### Calculated density of states near the Fermi level and maximum atomic spin moment of crystals of three elements

For 11 crystals of three elements we calculated the density of states near the Fermi level and maximum atomic spin moment with optB88-vdW, using VASP 6.6.1, and collected the results in the table below. The atomic positions and cell shapes were taken from a prior relaxation with PBE. The mean atomic mass in the table is not a result of the calculations. It follows directly from the formula.

| crystal | structure | mean atomic mass (u) | DOS within 0.2 eV of the Fermi level (states/eV per atom) | max. spin moment of an atom (μB) |
|---|---|---|---|---|
| V3Fe3Sn2 | P-6m2 | 69.72 | 0.836 | 1.94 |
| TiFeO3 | R-3 | 30.34 | 0.462 | 3.55 |
| Na2CuO2 | Immm | 28.30 | 0.173 | 0.49 |
| VBO3 | R-3c | 21.95 | 0.429 | 1.90 |
| FeNiB | Fmmm | 41.78 | 0.819 | 1.74 |
| Fe2NiAu | P2/m | 91.84 | 0.884 | 2.71 |
| VPbO3 | cubic perovskite | 61.23 | 0.394 | 0.35 |
| HfVH3 | Cmcm | 46.49 | 0.546 | 0.51 |
| CoNi2Pd | F-43m | 70.68 | 1.351 | 1.95 |
| FeNiCl4 | Cmmm | 42.72 | 0.772 | 3.41 |
| VSnH3 | Cmcm | 34.54 | 0.381 | 1.36 |

CoNi2Pd has the highest density of states near the Fermi level in the table, at 1.351 states/eV per atom. The lowest density of states near the Fermi level belongs to Na2CuO2, at 0.173 states/eV per atom. As a rule, the mean atomic mass is higher where the density of states near the Fermi level is higher. This is a tendency, not a strict law.

FeNiB and VPbO3 go against this tendency. FeNiB has the higher density of states near the Fermi level of the two (0.819 states/eV per atom against 0.394 states/eV per atom), yet its mean atomic mass (41.78 u) is lower than that of VPbO3 (61.23 u). Averaging the density of states near the Fermi level over the 4 crystals that contain nickel gives 0.957 states/eV per atom. The same average over the other crystals gives 0.460 states/eV per atom.